Below are the minimum direct gap, volume per atom and static permittivity of 8 crystals of space group R-3m. None of these numbers comes from experiment. They were all calculated in the unnamed plane-wave code at the r2SCAN level.

| crystal | minimum direct gap (eV) | volume per atom (Å³) | static relative permittivity |
|---|---|---|---|
| K4ZnP2 | 1.4 | 34.154 | 7.82 |
| YGaN2 | 2.4 | 11.955 | 54.76 |
| HfSi5N8 | 2.4 | 9.165 | 19.54 |
| CdCN2 | 2.8 | 13.212 | 11.05 |
| Si5GeN8 | 3.1 | 8.522 | 12.73 |
| Cs2BrF | 5.0 | 36.283 | 7.09 |
| Cs2BrCl | 5.1 | 45.864 | 5.30 |
| K4BrCl3 | 5.2 | 32.330 | 4.78 |

Now compare volume per atom and static permittivity. Crystals with a larger volume per atom mostly have a lower static permittivity. This is a tendency, not a strict rule. Not every pair follows the trend. For YGaN2 the volume per atom is 11.955 Å³ and the static permittivity is 54.76. For Si5GeN8 they are 8.522 Å³ and 12.73. So YGaN2 has the larger volume per atom, but its static permittivity is higher. Look also at Cs2BrF and K4BrCl3. Here Cs2BrF has the larger volume per atom of the two, with 36.283 Å³ against 32.330 Å³. Still, its static permittivity of 7.09 is higher than the 4.78 found for K4BrCl3. In this set, Cs2BrCl has the largest volume per atom: 45.864 Å³. Si5GeN8 lies at the other end, with 8.522 Å³. Now group the crystals. Take the 4 that contain nitrogen. Their volume per atom averages 10.713 Å³. For the rest, the average is 37.158 Å³.